The following data cover 11 crystals that contain iron. Their density, degree of spin polarisation near the Fermi level and volume per atom were calculated with AM05, using SIESTA.

```
crystal      structure  density (g/cm³)  degree of spin polarisation (%)  volume per atom (Å³)
FeCl2           rutile            3.517                              100                  19.9
Ti2FeRuO6           R3            5.699                               93                  10.2
Fe3Au       Cu3Au type           11.854                               69                  12.8
FeNi2      cubic Laves            8.614                               67                  11.1
K2FeCuF6        P4/mmm            3.696                               59                  14.0
Fe4Co3Pt        P4/mmm           10.685                               55                  11.6
K2FeCuCl6       P4/mmm            2.941                               53                  23.2
FeRuBi2O6         C2/m            9.179                               33                  12.1
Fe3Ni       Cu3Au type            8.992                               28                  10.4
FeRuBi2O6           R3            9.148                               21                  12.2
SrFeNO2         P4/mmm            5.692                               13                  11.1
```

No clear pattern links the degree of spin polarisation near the Fermi level to the volume per atom in these data. Of the crystals listed, FeCl2 has the highest degree of spin polarisation near the Fermi level (100 %) and SrFeNO2 the lowest degree of spin polarisation near the Fermi level (13 %).